All 19 crystals of two elements in the table were calculated in Quantum ESPRESSO with LDA, and the mean nearest-neighbour distance and density given are the resulting values.

```
crystal              mean nearest-neighbour distance (Å)  density (g/cm³)
NbAu2 (I4/mmm)                                    2.7948            16.16
SrIr2 (cubic Laves)                               2.8349            14.39
AgPd (P4/mmm)                                     2.7530            11.83
CuRu (CsCl type)                                  2.5028            11.33
Fe9Re (P-6m2)                                     2.3662            11.23
HfO2 (P2_1/c)                                     2.0594            10.48
Mo2N (P-31m)                                      2.0495             9.66
ZrCo2 (cubic Laves)                               2.5170             9.11
Cr3Te (Fm-3m)                                     2.5698             9.01
IrS2 (CdI2 type)                                  2.3429             8.74
Fe3C (Pnma)                                       1.9189             8.63
HgSe (wurtzite)                                   2.6267             8.30
CoGe2 (fluorite)                                  2.3960             8.01
AgF (rock salt)                                   2.3952             7.67
PbI2 (Pnma)                                       3.1390             7.27
MoSi2 (P6_222)                                    2.5375             6.47
Ga2Te3 (Cc)                                       2.5816             5.89
MgBr2 (CdI2 type)                                 2.6363             4.08
AlP (WC type)                                     2.5293             2.98
```

The density ranges from 2.98 g/cm³ for AlP up to 16.16 g/cm³ for NbAu2. Across these crystals, the density and the mean nearest-neighbour distance do not appear to be related in any obvious way.